# Data set: outward shift of the neighbours, defect formation energy and gap between filled and empty levels of point defects in crystals that contain palladium

For each of 6 point defects in crystals that contain palladium, the file records the outward shift of the neighbours, defect formation energy and gap between filled and empty levels as calculated with PBEsol using VASP.

| crystal | crystal structure | defect | mean outward shift of neighbours (Å) | defect formation energy (eV) | gap between filled and empty levels (eV) |
|---|---|---|---|---|---|
| PdO | P4_2/mmc | O vacancy, cell of 31 atoms | −0.174 | 2.4 | 0.0 |
| PdSeS | P2_1/c | Se vacancy, cell of 23 atoms | −0.171 | 1.7 | 0.0 |
| PdPtSe4 | P2_1/c | Pd vacancy, cell of 23 atoms | 0.079 | 1.6 | 0.0 |
| PdPt3S4 | Fmmm | Pd-on-Pt antisite (site 2 of 2), cell of 24 atoms | 0.007 | 0.1 | 0.1 |
| K2PdCl4 | P4/mmm | Cl vacancy, cell of 27 atoms | 0.105 | 2.5 | 0.4 |
| PdS2 | – | S vacancy, sheet, cell of 23 atoms | −0.227 | 2.3 | 0.6 |

Across these entries, gap between filled and empty levels does not follow outward shift of the neighbours in any obvious way. The mean outward shift of the neighbours is −0.130 Å for the 3 crystals that contain sulfur and 0.003 Å for those that do not.

Only neutral defects are included. Their energies are for atoms exchanged with the pure elements.